The table lists the mean nearest-neighbour distance and elastic constant C11 of 15 crystals of 5 elements, which we calculate with PET-MAD-S 1.6 in UPET 0.3.1.

```
crystal,structure,mean nearest-neighbour distance (Å),C11 (GPa)
Cd6Hg2Te6SeS,R3m,2.72,64
AlGaIn2Sn8P4,P-6m2,2.83,71
Ge8Sn4Te8Se3S,P3m1,2.80,74
ZnCdSnPbAs4,I-4,2.54,75
AlGa3In4Sb4As4,R3m,2.55,93
Ga2In2SbAsP2,P3m1,2.50,96
NaSc2AgTe3Se,P4/mmm,2.92,108
InCu2Pd2SnBi2,P3m1,2.67,109
Cu3AgGe4P4S4,R3m,2.24,116
BaSrHf2Pt4Bi4,R3m,2.80,125
NbSiGe2Sn2C2,P3m1,2.16,137
Al2GaInBP5,R3m,2.27,146
Li2LaYCu4P4,P-3m1,2.49,194
Y2ScAlGa4N8,P3m1,1.99,247
Zr2Ti2NbWN6,P3m1,2.18,323
```

The elastic constant C11 is highest for Zr2Ti2NbWN6, at 323 GPa, and lowest for Cd6Hg2Te6SeS, at 64 GPa. In most cases, a larger mean nearest-neighbour distance goes with a lower elastic constant C11.

BaSrHf2Pt4Bi4 and ZnCdSnPbAs4 go against this tendency. The mean nearest-neighbour distance of BaSrHf2Pt4Bi4 is larger (2.80 Å against 2.54 Å), yet its elastic constant C11 is higher (125 GPa against 75 GPa). With almost equal mean nearest-neighbour distance, 2.16 Å for NbSiGe2Sn2C2 and 2.18 Å for Zr2Ti2NbWN6, the two crystals still differ clearly in elastic constant C11 (137 GPa and 323 GPa).

Whether all of these crystals can be made lies outside what such calculations show, and some are known only on paper.